# Calculated lattice parameter b and volume per atom for crystals of space group P2

7 crystals of space group P2 with their lattice parameter b and volume per atom, calculated with PET-OMAD-S+D3(BJ) in UPET.

| crystal | b (Å) | volume per atom (Å³) |
|---|---|---|
| MgZnW2O8 | 5.66 | 10.8 |
| InCuW2O8 | 5.76 | 11.3 |
| InAgW2O8 | 5.83 | 12.1 |
| SnSiO4 | 5.04 | 13.3 |
| HfGePbO6 | 6.45 | 21.4 |
| ZrGePbO6 | 6.46 | 21.7 |
| HfSnCl8 | 7.15 | 25.4 |

On the whole, the larger the volume per atom, the larger the lattice parameter b. Against the trend, SnSiO4 has a larger volume per atom than InCuW2O8, 13.3 Å³ against 11.3 Å³, while its lattice parameter b of 5.04 Å is smaller than the 5.76 Å of InCuW2O8.